Calculated change in volume per atom, distance to the site's neighbours and substitution energy for point defects in crystals that contain oxygen

We calculated the change in volume per atom, distance to the site's neighbours and substitution energy of 8 point defects in crystals that contain oxygen with PET-OMat-S, using UPET, and the results are collected in the table.

\begin{tabular}{lrrrrr}
\hline
crystal & crystal structure & defect & change in volume (\%) & mean distance to neighbours (Å) & substitution energy (eV) \\
\hline
Ba2ZrHfO6 & P4/mmm & Sr-doped, cell of 30 atoms & -0.7 & 2.951 & 0.095 \\
ZrHf3O8 & Amm2 & Y-doped, cell of 24 atoms & 2.8 & 2.264 & 2.104 \\
Al3BiO6 & R3 & Sn-doped, cell of 40 atoms & -0.8 & 2.245 & 0.037 \\
TaNO & C2/m & Bi-doped, cell of 48 atoms & 1.5 & 2.236 & 7.255 \\
MgSnO3 & R-3 & Ta-doped, cell of 40 atoms & -0.6 & 2.031 & -3.506 \\
MgTiTa2O8 & P2 & Nb-doped, cell of 24 atoms & 0.2 & 2.025 & 1.178 \\
TiO2 & I4\_1/amd & Ru-doped, cell of 30 atoms & 0.6 & 1.980 & 7.235 \\
ScGa2InO6 & P-3m1 & Al-doped, cell of 30 atoms & -1.1 & 1.885 & -2.860 \\
\hline
\end{tabular}

The substitution energy spans from -3.506 eV for Ta-doped MgSnO3 up to 7.255 eV for Bi-doped TaNO. If we compare the substitution energy with the change in volume per atom, we find that the two rise together for the most part. One exception is Sn-doped Al3BiO6 compared with Ta-doped MgSnO3. Although the substitution energy of Sn-doped Al3BiO6 is higher, at 0.037 eV against -3.506 eV, its change in volume per atom of -0.8 % is smaller than the -0.6 % of Ta-doped MgSnO3. Each defect is neutral, and its energy is for atoms exchanged with the pure elements.